The table lists transverse speed of sound, shear modulus and Poisson's ratio for 21 crystals that contain niobium. All values were calculated with PET-MAD-S 1.6 in UPET.

```
crystal	transverse speed of sound (km/s)	shear modulus (GPa)	Poisson's ratio
TiNbCN (I-4m2)	4.9	155.9	0.24
TiNbAl5Cu (P4/mmm)	4.3	86.3	0.20
TiNbSiC (R3m)	4.3	104.1	0.25
Hf3Nb5C7N (Amm2)	4.2	173.3	0.23
Zr2TiNbN4 (C2/m)	4.2	122.3	0.27
NbGe2 (I4/mmm)	4.0	132.7	0.13
Nb3Al2WC2 (P3m1)	4.0	126.5	0.22
Hf5NbC6 (C2/m)	3.8	173.8	0.20
TaNb5P6 (Cm)	3.7	98.4	0.26
TaNbMoP3 (Amm2)	3.7	113.5	0.23
Nb4P4SeS3 (C2)	3.5	67.0	0.28
ZrNb3N4 (R-3m)	3.3	86.9	0.34
NbMo5 (P2/m)	3.0	90.3	0.27
Nb6AlPb (Pm-3)	2.6	61.8	0.30
TaNb5Sb6 (Cm)	2.4	50.4	0.31
Nb2W3 (Fmmm)	2.4	81.9	0.31
HfNbMo2 (P2/m)	2.3	60.6	0.32
Nb4W3Mo (Pm)	2.3	63.4	0.33
TiNbPtRu (P4mm)	2.2	56.7	0.36
TiNbMo2 (Heusler)	2.2	39.2	0.38
K6TaNbSe8 (R3)	1.4	6.7	0.33
```

The Poisson's ratio and the transverse speed of sound tend to move in opposite directions. Crystals with a higher Poisson's ratio mostly have a lower transverse speed of sound. Compare TiNbCN with NbGe2. The Poisson's ratio of TiNbCN is higher, at 0.24 against 0.13. The transverse speed of sound of TiNbCN is higher, at 4.9 km/s against 4.0 km/s. This breaks the trend.